Poisson's ratio, longitudinal speed of sound and bulk modulus of crystals that contain bismuth

The table below lists the Poisson's ratio, longitudinal speed of sound and bulk modulus of 8 crystals that contain bismuth, as calculated with PBEsol in VASP.

```
crystal	Poisson's ratio	longitudinal speed of sound (km/s)	bulk modulus (GPa)
Bi4Se3 (R-3m)	0.289	2.860	42.44
Al2GaBiAs2 (I-4m2)	0.270	4.426	59.23
Cs2AgBiI5Br (I4mm)	0.333	2.571	22.98
Na2NbBiO6 (R3)	0.274	6.037	125.95
Bi3Sb (Pm)	0.315	2.592	39.92
YPtBi (half-Heusler)	0.300	3.786	98.93
SrBi2O6 (P-31m)	0.304	4.291	79.78
BiTeSe (C2/m)	0.303	2.537	29.49
```

Among the crystals listed, Na2NbBiO6 has the highest longitudinal speed of sound, at 6.037 km/s, and BiTeSe the lowest, at 2.537 km/s. Crystals with a higher longitudinal speed of sound tend, on the whole, to have a higher bulk modulus as well. An exception is Al2GaBiAs2 compared with YPtBi: its longitudinal speed of sound is higher, 4.426 km/s against 3.786 km/s, yet its bulk modulus, 59.23 GPa, is lower than the 98.93 GPa of YPtBi.